This section turns to 16 films that contain chlorine, whose ionisation energy, band gap and mean nearest-neighbour distance were computed with PBE as implemented in the unnamed plane-wave code and are listed in the table that follows.

| crystal | crystal structure | film | ionisation energy (eV) | band gap (eV) | mean nearest-neighbour distance (Å) |
|---|---|---|---|---|---|
| RbCl(001) | rock salt | 13.4 Å | 6.00 | 4.696 | 3.32 |
| Cs5I2Cl3(110) | – | 14 Å, I at the surface | 5.05 | 3.208 | 3.54 |
| Na3ScCl6(010) | P2_1/c | 7.2 Å | 7.03 | 3.657 | 2.52 |
| Li2ClF(11-20) | P3m1 | 7.1 Å | 7.28 | 5.606 | 1.94 |
| Sr3Ge2PbCl12(11-20) | – | 8 Å, Ge at the surface | 6.40 | 3.271 | 2.86 |
| Cs5Cl3F2(110) | – | 14 Å, F at the surface | 4.30 | 3.535 | 3.31 |
| Sr3Ca2PbCl12(11-20) | – | 8 Å, Ca at the surface | 6.12 | 3.975 | 2.90 |
| NaCuCl2(11-20) | P3m1 | 8.1 Å | 4.59 | 2.050 | 2.36 |
| Tl2SnCl6(111) | Fm-3m | 17.8 Å | 7.34 | 2.546 | 2.68 |
| LaClO(100) | P4/nmm | 4.1 Å | 6.94 | 4.647 | 2.52 |
| BiSeCl(010) | Pnma | 4.2 Å | 5.84 | 2.313 | 2.60 |
| K3Ag2Cl5(110) | – | 11 Å, Ag at the surface | 7.03 | 2.296 | 2.86 |
| RbKCl2(110) | P4/mmm | 9.8 Å | 6.05 | 4.735 | 3.22 |
| SrClF(100) | P4/nmm | 10.4 Å | 6.59 | 5.151 | 2.63 |
| Rb2K3Cl5(110) | – | 11 Å, Rb at the surface | 5.53 | 4.252 | 3.16 |
| Cs5Br2Cl3(110) | – | 14 Å, Br at the surface | 5.16 | 3.968 | 3.52 |

- Of all the crystals listed, Li2ClF(11-20) shows the largest band gap (5.606 eV), while the smallest band gap belongs to NaCuCl2(11-20) (2.050 eV).
- For the crystals considered here, knowing the band gap says little about the ionisation energy, as no consistent relation between them can be seen.
- Cs5I2Cl3(110) and Sr3Ge2PbCl12(11-20) have nearly the same band gap, 3.208 eV and 3.271 eV, yet their values of ionisation energy differ clearly, at 5.05 eV and 6.40 eV.
- The mean band gap is 4.764 eV among the 3 crystals that contain fluorine and 3.509 eV among those that do not.